# Table of volume per atom, formation energy and density for crystals that contain carbon

For 11 crystals that contain carbon we calculated the volume per atom, formation energy and density with r2SCAN, using GPAW 26.7.0, and the results are collected in the following table.

<table>
<tr><th>crystal</th><th>structure</th><th>volume per atom (Å³)</th><th>formation energy (eV/atom)</th><th>density (g/cm³)</th></tr>
<tr><td>Ta2VMoC2</td><td>P3m1</td><td>12.768</td><td>−0.53</td><td>11.55</td></tr>
<tr><td>Hf2SiC</td><td>Imm2</td><td>14.644</td><td>−0.32</td><td>11.26</td></tr>
<tr><td>Hf2VC3</td><td>P2/m</td><td>11.410</td><td>−0.82</td><td>10.77</td></tr>
<tr><td>NbMo3C2N2</td><td>Pm</td><td>10.429</td><td>−0.41</td><td>8.61</td></tr>
<tr><td>Zr2Ge3Pb4C3</td><td>P3m1</td><td>22.643</td><td>0.57</td><td>7.73</td></tr>
<tr><td>VMoC2</td><td>R-3m</td><td>9.679</td><td>−0.24</td><td>7.33</td></tr>
<tr><td>AlCo3C</td><td>Pm-3m</td><td>10.102</td><td>−0.08</td><td>7.09</td></tr>
<tr><td>Zr2CN</td><td>P3m1</td><td>12.553</td><td>−1.55</td><td>6.89</td></tr>
<tr><td>LaC2</td><td>I4/mmm</td><td>17.101</td><td>−0.39</td><td>5.27</td></tr>
<tr><td>YMg2SbC</td><td>P4/mmm</td><td>19.573</td><td>−0.55</td><td>4.60</td></tr>
<tr><td>Si3GeC2</td><td>C222</td><td>13.428</td><td>0.21</td><td>3.73</td></tr>
</table>

Ta2VMoC2 has the highest density here, 11.55 g/cm³, while Si3GeC2 has the lowest density, 3.73 g/cm³. Knowing the density of a crystal here tells us little about its volume per atom. Throughout, we use the fact that the density of a crystal equals its mean atomic mass over its volume per atom. If the mass is given in u and the volume in Å³, the factor 1.6605 converts the result to g/cm³. The mean density is 9.88 g/cm³ for the 3 crystals that contain vanadium and 6.90 g/cm³ for those that do not.